For 8 crystals that contain oxygen, maximum atomic spin moment and band gap were calculated with HSE06 using VASP. The results are listed below. Before the calculations, each structure was relaxed with PBEsol. The mean atomic mass needs no calculation. It is fixed by the formula.

```
crystal             max. spin moment of an atom (μB)  mean atomic mass (u)  band gap (eV)
Sc2CrN2O2 (P-6m2)                                2.1                    29           0.00
HfRuSn2O6 (P4/mmm)                               1.4                    61           0.00
CrAuO2 (C2/m)                                    2.9                    70           2.16
Gd2O3 (P6/mmm)                                   6.8                    72           2.96
Sc2FeBiO6 (Cm)                                   4.1                    45           3.17
InFe3O6 (R3)                                     4.2                    38           3.32
HfTiMn2O6 (R3)                                   4.5                    43           3.39
NaGdTi2O6 (I-42m)                                6.8                    37           3.72
```

Crystals with a larger maximum atomic spin moment mostly have a larger band gap as well. The tendency does not hold for Gd2O3 and InFe3O6. With maximum atomic spin moment values of 6.8 μB and 4.2 μB, the band gap of Gd2O3 is smaller: 2.96 eV against 3.32 eV. These calculations do not show whether all of these crystals can be made. Some exist only on paper.